**Crystals of space group I-4m2 compared by density of states near the Fermi level, degree of spin polarisation near the Fermi level and net spin moment per atom**

For 10 crystals of space group I-4m2, we calculated the density of states near the Fermi level, degree of spin polarisation near the Fermi level and net spin moment per atom with PBE, using SIESTA. The results are collected in the table that follows. The crystal structures used here had been relaxed beforehand with a different method, PBEsol. The mean atomic mass in the table is not a result of the calculations. It follows directly from the chemical formula.

```json
[
  {"crystal": "Na2MnNiO4", "mean atomic mass (u)": 28, "DOS within 0.2 eV of the Fermi level (states/eV per atom)": 0.272, "degree of spin polarisation (%)": 26, "net moment per atom (μB)": 0.404},
  {"crystal": "KMnIrAs2", "mean atomic mass (u)": 87, "DOS within 0.2 eV of the Fermi level (states/eV per atom)": 0.331, "degree of spin polarisation (%)": 15, "net moment per atom (μB)": 0.393},
  {"crystal": "TiVO4", "mean atomic mass (u)": 27, "DOS within 0.2 eV of the Fermi level (states/eV per atom)": 0.500, "degree of spin polarisation (%)": 94, "net moment per atom (μB)": 0.164},
  {"crystal": "Li2FeCoO4", "mean atomic mass (u)": 24, "DOS within 0.2 eV of the Fermi level (states/eV per atom)": 0.503, "degree of spin polarisation (%)": 40, "net moment per atom (μB)": 0.550},
  {"crystal": "LaCoPtSi2", "mean atomic mass (u)": 90, "DOS within 0.2 eV of the Fermi level (states/eV per atom)": 0.550, "degree of spin polarisation (%)": 16, "net moment per atom (μB)": 0.203},
  {"crystal": "NbVO4", "mean atomic mass (u)": 35, "DOS within 0.2 eV of the Fermi level (states/eV per atom)": 0.551, "degree of spin polarisation (%)": 90, "net moment per atom (μB)": 0.307},
  {"crystal": "NbMnC", "mean atomic mass (u)": 53, "DOS within 0.2 eV of the Fermi level (states/eV per atom)": 0.629, "degree of spin polarisation (%)": 24, "net moment per atom (μB)": 0.708},
  {"crystal": "LaCoCuSi2", "mean atomic mass (u)": 64, "DOS within 0.2 eV of the Fermi level (states/eV per atom)": 0.692, "degree of spin polarisation (%)": 27, "net moment per atom (μB)": 0.142},
  {"crystal": "CaCoNiP2", "mean atomic mass (u)": 44, "DOS within 0.2 eV of the Fermi level (states/eV per atom)": 0.692, "degree of spin polarisation (%)": 33, "net moment per atom (μB)": 0.162},
  {"crystal": "ZrMnC", "mean atomic mass (u)": 53, "DOS within 0.2 eV of the Fermi level (states/eV per atom)": 0.820, "degree of spin polarisation (%)": 1, "net moment per atom (μB)": 0.750}
]
```

The degree of spin polarisation near the Fermi level ranges from 1 % for ZrMnC up to 94 % for TiVO4. Crystals with a higher degree of spin polarisation near the Fermi level tend to have a lower mean atomic mass. One exception is LaCoPtSi2. Its degree of spin polarisation near the Fermi level of 16 % is higher than the 1 % of ZrMnC, but its mean atomic mass, at 90 u, is higher than that of ZrMnC, at 53 u. Another case of this kind involves CaCoNiP2 and Na2MnNiO4. With a higher degree of spin polarisation near the Fermi level of 33 % against 26 % for Na2MnNiO4, CaCoNiP2 might be expected to follow the tendency, yet its mean atomic mass of 44 u is higher than the 28 u found for Na2MnNiO4. Of the crystals in the table, 4 contain oxygen. Their mean degree of spin polarisation near the Fermi level is 62 %, against 19 % for the others.